## Crystals of space group I4mm and their elastic constant C13, elastic constant C12 and shear modulus

The table lists 6 crystals of space group I4mm. For each, it gives the elastic constant C13, elastic constant C12 and shear modulus. All values were calculated with SevenNet-l3i5 in SevenNet 0.13.0.

| crystal | C13 (GPa) | C12 (GPa) | shear modulus (GPa) |
|---|---|---|---|
| TaNbVC3 | 144.5 | 311.13 | 165 |
| Sr3FeWO7 | 73.9 | 70.64 | 56 |
| Al4CoNiPd2 | 138.7 | 91.98 | 32 |
| WSiGe | 94.5 | 235.09 | 94 |
| SrSc2HfGe2 | 41.4 | 61.75 | 25 |
| Ti2VCN2 | 161.7 | 173.49 | 143 |

The elastic constant C13 tends to follow the shear modulus. Crystals whose shear modulus is higher mostly have an elastic constant C13 that is higher. Not every pair fits. TaNbVC3 has the higher shear modulus, 165 GPa compared with 143 GPa for Ti2VCN2. Its elastic constant C13, 144.5 GPa, is lower than the 161.7 GPa of Ti2VCN2. Among these crystals, Ti2VCN2 has the highest elastic constant C13. SrSc2HfGe2 has the lowest one. Some crystals in this list exist only on paper. Whether the others can all be made is not shown by these calculations.